Results for crystals that contain sulfur: band gap and formation energy

In GPAW, we ran PBEsol calculations on 8 crystals that contain sulfur. The table holds the resulting band gap and formation energy. You do not need a calculation for the mean atomic mass: it is determined by the formula alone.

```
crystal,structure,band gap (eV),mean atomic mass (u),formation energy (eV/atom)
Hg3Te2S,P-3m1,0.000,148,-0.068
In2Au2Te3S,C2,0.000,130,-0.198
Ag2BiS3,P2_1/c,0.369,87,-0.157
TaSbS5,Amm2,0.000,66,-0.252
Cu2SeS,P-6m2,0.000,60,-0.149
Be3Cd3TeS5,P3m1,0.000,54,-0.619
Al2In2SeS5,C2,1.159,52,-0.782
Ni3Cu3SeS5,P3m1,0.000,50,-0.234
```

In most cases, the crystals whose mean atomic mass is higher are also those whose formation energy is higher. In2Au2Te3S and Cu2SeS go against this tendency. The mean atomic mass is 130 u for In2Au2Te3S and 60 u for Cu2SeS, so it is higher for In2Au2Te3S, but the formation energy of In2Au2Te3S is lower: −0.198 eV/atom compared with −0.149 eV/atom. Whether all of these crystals can be made is not something these calculations can show. Some exist only as computed structures.